# Computed mean nearest-neighbour distance and minimum direct gap of crystals of four elements

We report the mean nearest-neighbour distance and minimum direct gap of 9 crystals of four elements. All values were computed with PBE in VASP 6.6.1.

| crystal | structure | mean nearest-neighbour distance (Å) | minimum direct gap (eV) |
|---|---|---|---|
| YTaPb2O6 | Amm2 | 2.0678 | 3.16 |
| Ca2InAgO4 | P4/mmm | 2.1762 | 1.71 |
| Ba2NbInO6 | P4/mmm | 2.2035 | 1.44 |
| Sr3Zr2PbO9 | P4/mmm | 2.2666 | 1.51 |
| LaLuY2O6 | P3m1 | 2.3053 | 4.17 |
| AlGa3As3P | Amm2 | 2.4366 | 0.69 |
| InGe2SbTe5 | Cm | 2.8178 | 0.41 |
| Cd4Bi6ICl | C2 | 2.8580 | 0.49 |
| Pb5Te3SeS | I4mm | 3.0819 | 0.55 |

The mean nearest-neighbour distance spans from 2.0678 Å for YTaPb2O6 to 3.0819 Å for Pb5Te3SeS. We observe an inverse trend between the mean nearest-neighbour distance and the minimum direct gap. Exceptions may occur. LaLuY2O6 and Ca2InAgO4 run against this trend. LaLuY2O6 has the larger mean nearest-neighbour distance (2.3053 Å against 2.1762 Å). Yet its minimum direct gap is larger (4.17 eV against 1.71 eV). The mean nearest-neighbour distance barely separates Sr3Zr2PbO9 (2.2666 Å) from LaLuY2O6 (2.3053 Å). The minimum direct gap does, with 1.51 eV against 4.17 eV.